## Maximum zone-centre phonon frequency without LO shift, density and volume per atom in crystals that contain tellurium

The table lists the maximum zone-centre phonon frequency without LO shift, density and volume per atom of 17 crystals that contain tellurium, calculated with MACE-MPA-0 in MACE. Values of the mean atomic mass were not calculated but follow from the composition stated in the formula.

```
crystal             max. phonon at Γ, no LO shift (cm⁻¹)  mean atomic mass (u)  density (g/cm³)  volume per atom (Å³)
Mg6Te5Se (Cmmm)                                   178.60                  71.9              4.6                  25.9
Zn4TeSe3 (P-43m)                                  186.24                  78.3              5.1                  25.3
Al2TeO2 (I4/mmm)                                  612.89                  42.7              4.9                  14.6
NaMn2InTe4 (I-42m)                                171.04                  94.8              4.4                  35.7
Mn2TeS (P-6m2)                                    184.65                  67.4              5.6                  20.1
CrReTe6 (P4/m)                                    164.20                 125.5              6.5                  32.0
La8Te3SO8 (P4/mmm)                                533.12                  82.7              6.4                  21.6
Bi2Sb2Te3Se3 (Pm)                                 165.64                 128.1              6.6                  32.3
Na2Bi2Te3Se (Imm2)                                153.78                 115.7              6.1                  31.7
MgZn2Cd2Te5 (C2/m)                                175.50                 101.8              6.3                  26.7
MoTe2O9 (P-3m1)                                   890.45                  41.3              4.9                  14.0
Mn3CoTe4 (C2/m)                                   155.29                  91.8              7.0                  21.6
MgZn2Te3 (P6_3mc)                                 258.55                  89.6              4.7                  31.5
Cd2TeSe (P4/mmm)                                  122.08                 107.8              6.8                  26.4
HgSnPb2Te4 (P2/m)                                 101.42                 155.5              7.8                  33.0
Ge2Sb2Te4Se (Cm)                                  156.12                 108.7              5.7                  31.6
CdPb4Te5 (C2/m)                                   105.71                 157.9              7.7                  33.9
```

The mean atomic mass tends to fall as the maximum zone-centre phonon frequency without LO shift rises across the table. Bi2Sb2Te3Se3 departs from this tendency: its maximum zone-centre phonon frequency without LO shift is higher than that of Cd2TeSe (165.64 cm⁻¹ against 122.08 cm⁻¹), yet its mean atomic mass is higher (128.1 u against 107.8 u).